Computed minimum direct gaps of crystals that contain oxygen

Calculations with WC in ABINIT 10.8.3 gave the minimum direct gaps shown here. The table contains 9 crystals that contain oxygen. Atomic positions and cells were relaxed beforehand with r2SCAN. The mean atomic mass is not a result of the calculations. It follows from the formula.

```
crystal       structure  mean atomic mass (u)  minimum direct gap (eV)
V2MoO8             Cmm2                  29.6                      1.3
YOF        half-Heusler                  41.3                      5.8
WMoO6              P4mm                  47.0                      0.2
YTaO4             P-4m2                  55.6                      2.8
GeO2             P6_222                  34.9                      3.4
KPTeH2O3             Cm                  31.0                      3.1
Sr2HfSnO6         Fm-3m                  56.8                      4.0
Ta2O5              Pbam                  63.1                      3.0
YOF              P4/nmm                  41.3                      5.2
```

YOF (half-Heusler) has the largest minimum direct gap, with 5.8 eV. WMoO6 has the smallest, with 0.2 eV. No clear link between the mean atomic mass and the minimum direct gap appears in these data. Among the crystals, 3 contain yttrium. Their mean minimum direct gap is 4.6 eV, against 2.5 eV for the rest.